Each row gives one of 12 films that contain cobalt, with the density of states near the Fermi level, surface energy and work function calculated with PBEsol in VASP.

| crystal | crystal structure | film | DOS within 0.2 eV of the Fermi level (states/eV per atom) | surface energy (J/m²) | work function (eV) |
|---|---|---|---|---|---|
| Ti2Al3Co(110) | P4mm | 6.1 Å | 1.1 | 1.797 | 4.187 |
| Ta2CoMo(110) | Heusler | 4.4 Å | 1.3 | 2.666 | 4.463 |
| Co2C(110) | Pnnm | 12.2 Å | 1.2 | 2.634 | 4.488 |
| CoAg(11-20) | WC type | 4.0 Å | 1.0 | 1.466 | 4.505 |
| Co2W2BAs(100) | Pmn2_1 | 3.4 Å | 1.1 | 2.724 | 4.644 |
| HfCoNiSi2(100) | P4/nmm | 3.7 Å | 0.7 | 2.414 | 4.692 |
| AlCoAg(110) | I4mm | 6.1 Å | 0.9 | 1.738 | 4.694 |
| Fe3CoNiPd(010) | Cm | 3.6 Å | 1.2 | 2.476 | 4.730 |
| CoNiSi2(001) | P2_1 | 8.8 Å | 0.5 | 1.547 | 4.764 |
| CoNiSiGe(110) | Pmm2 | 6.7 Å | 0.7 | 1.307 | 4.800 |
| Co2NiSiGe(11-20) | P3m1 | 5.7 Å | 1.0 | 2.005 | 4.909 |
| CoNiRu(010) | Imm2 | 7.1 Å | 1.8 | 3.169 | 5.160 |

Of the crystals listed, CoNiRu(010) has the largest work function, at 5.160 eV, and Ti2Al3Co(110) the smallest, at 4.187 eV. In this table, the work function and the density of states near the Fermi level show no clear relation.

The work function hardly separates Fe3CoNiPd(010) from CoNiSi2(001) (4.730 eV against 4.764 eV), while the density of states near the Fermi level does (1.2 states/eV per atom against 0.5 states/eV per atom). The 6 crystals that contain nickel have a mean work function of 4.843 eV. The others average 4.497 eV.